## Table of density of states near the Fermi level and elastic constant C44 for crystals that contain rhodium

Here are 9 crystals that contain rhodium. The columns show density of states near the Fermi level and elastic constant C44. These are calculated values. The method is HSE06, and the program is the unnamed code.

```
crystal                DOS within 0.2 eV of the Fermi level (states/eV per atom)  C44 (GPa)
PtRhSi (half-Heusler)                                                       0.26         54
Al3Rh (P6_3/mmc)                                                            0.15         58
TiAl5Rh (P4/mmm)                                                            0.28         71
RhPb (NiAs type)                                                            0.30         82
MnCoRhGe (F-43m)                                                            0.28        104
GaRh5P (P4/mmm)                                                             0.41        105
Al2NiRh (Heusler)                                                           0.48        112
NbCo2Rh (P4/mmm)                                                            0.37        193
VRh3 (Cu3Au type)                                                           0.38        227
```

Compare the density of states near the Fermi level with the elastic constant C44. Crystals with a higher density of states near the Fermi level mostly have a higher elastic constant C44 too. This is a tendency, not a rule. GaRh5P and NbCo2Rh break this trend. GaRh5P has the higher density of states near the Fermi level of the two, 0.41 states/eV per atom against 0.37 states/eV per atom. Yet its elastic constant C44 is lower: 105 GPa against 193 GPa. The top value of the density of states near the Fermi level belongs to Al2NiRh: 0.48 states/eV per atom. The bottom value belongs to Al3Rh: 0.15 states/eV per atom.